For 11 sheets that contain phosphorus, the layer spacing and net spin moment per atom were calculated with rev-vdW-DF2 in VASP, and the results are collected below.

\begin{tabular}{lrrr}
\hline
crystal & form & layer spacing (Å) & net moment per atom (μB) \\
\hline
Mn2As3P2Cl3 & 2 layers & 5.430 & 0.858 \\
Fe2PCl & 4 layers & 5.702 & 1.073 \\
CrPCl & parallel, P over Cl & 5.900 & 0.667 \\
CrPI & 4 layers & 6.163 & 0.667 \\
MnCrP2S6 & 2 layers & 6.281 & 0.700 \\
FePS3 & 2 layers & 6.301 & 0.723 \\
CrPSe4 & 2 layers & 6.338 & 0.492 \\
MnPS3 & 2 layers & 6.431 & 0.998 \\
MnPSe3 & 2 layers & 6.648 & 0.908 \\
MnInPCl & 2 layers & 8.562 & 0.679 \\
MnBi2P2I2 & 2 layers & 13.688 & 0.707 \\
\hline
\end{tabular}

At 1.073 μB, the net spin moment per atom of Fe2PCl is the largest in the table. At the other end stands CrPSe4, whose net spin moment per atom of 0.492 μB is the smallest. Sorting the crystals by layer spacing leaves their net spin moment per atom without any recognisable pattern. If we separate the 4 crystals that contain chromium from the rest, their mean net spin moment per atom is 0.631 μB, compared with 0.849 μB for the rest. The comparison of CrPSe4 with MnPS3 shows that a similar layer spacing (6.338 Å and 6.431 Å) does not imply a similar net spin moment per atom (0.492 μB and 0.998 μB).